The table lists the defect formation energy and outward shift of the neighbours of 8 point defects in crystals that contain aluminium. All values were calculated with SevenNet-0 in SevenNet.

| crystal | crystal structure | defect | defect formation energy (eV) | mean outward shift of neighbours (Å) |
|---|---|---|---|---|
| Al4Sb2AsP | R3m | Sb vacancy (site 1 of 2), cell of 31 atoms | 2.05 | -0.433 |
| Al5Cu3 | Pmm2 | Al-on-Cu antisite (site 1 of 2), cell of 32 atoms | 0.89 | 0.034 |
| Al10WMo | P312 | Al vacancy (site 3 of 5), cell of 47 atoms | 0.88 | -0.038 |
| AlCu | C2/m | Al-on-Cu antisite (site 1 of 3), cell of 30 atoms | 0.26 | 0.058 |
| AlGa2InO6 | R3 | In vacancy, cell of 39 atoms | 7.29 | 0.115 |
| HfAl8Co4 | I4/mmm | Co vacancy, cell of 25 atoms | 1.53 | -0.017 |
| Al2SnPbO6 | R3 | Al-on-Pb antisite, cell of 40 atoms | -2.76 | -0.358 |
| AlIn2P3 | P3m1 | P vacancy (next to 3 Al and 1 In), cell of 23 atoms | 2.88 | -0.212 |

Among these crystals, the outward shift of the neighbours is largest for the In vacancy in AlGa2InO6 (0.115 Å). It is smallest for the Sb vacancy in Al4Sb2AsP (-0.433 Å). No clear link between the defect formation energy and the outward shift of the neighbours appears in this table.

All defects here carry no charge. The energies refer to exchanging atoms with the pure elements.